Calculated net spin moment per atom and lattice parameter a for crystals of space group P2/m that contain nitrogen

Values of net spin moment per atom and lattice parameter a for 6 crystals of space group P2/m that contain nitrogen are given below. They were computed with VASP 6.6.1 using PBE.

| crystal | net moment per atom (μB) | a (Å) |
|---|---|---|
| HfCr2AlN4 | 0.6 | 5.118 |
| FeMo3N4 | 0.3 | 4.943 |
| MnMo3N4 | 0.2 | 4.893 |
| HfTiCr2N4 | 0.5 | 5.066 |
| ZrHfCr2N4 | 0.5 | 5.104 |
| CrMo3N4 | 0.0 | 4.899 |

A larger net spin moment per atom mostly goes with a larger lattice parameter a. The tendency does not hold for MnMo3N4 compared with CrMo3N4. Although MnMo3N4 has the larger net spin moment per atom (0.2 μB, against 0.0 μB for CrMo3N4), its lattice parameter a of 4.893 Å is smaller than the 4.899 Å of CrMo3N4.